Calculated band gap, effective electron mass and effective hole mass of crystals that contain selenium

I used PySCF with LDA to calculate the band gap, effective electron mass and effective hole mass for 7 crystals that contain selenium. The table gives the values I obtained. For the geometry of each crystal I used structures relaxed earlier with PBE. Unlike the other columns, the mean atomic mass comes from the formula and not from the calculations.

```
crystal,structure,band gap (eV),electron mass (mₑ),hole mass (mₑ),mean atomic mass (u)
Cd5PbTe5Se,P3m1,0.342,0.24,0.28,123.9
In2SeS,Pmn2_1,1.064,0.30,0.59,85.2
SrSe,rock salt,2.401,0.38,0.38,83.3
Cs3KSe6,Cm,0.506,0.48,1.92,91.2
Cs2TeSe2,Cmc2_1,0.659,0.54,1.27,110.3
CsK3Se6,Cm,0.567,0.56,1.70,72.4
CsKSe3,Cmc2_1,0.617,0.57,2.20,81.8
```

When I compared the effective hole mass with the effective electron mass, a larger effective hole mass was most of the time linked to a larger effective electron mass. An example that breaks the pattern is In2SeS compared with SrSe. Its effective hole mass (0.59 mₑ) is larger than that of SrSe (0.38 mₑ), and still its effective electron mass (0.30 mₑ) is smaller than the 0.38 mₑ of SrSe. I found the largest effective electron mass for CsKSe3, at 0.57 mₑ, while the smallest belongs to Cd5PbTe5Se, at 0.24 mₑ. The band gaps in this report come from LDA, which usually gives smaller values than measurements do.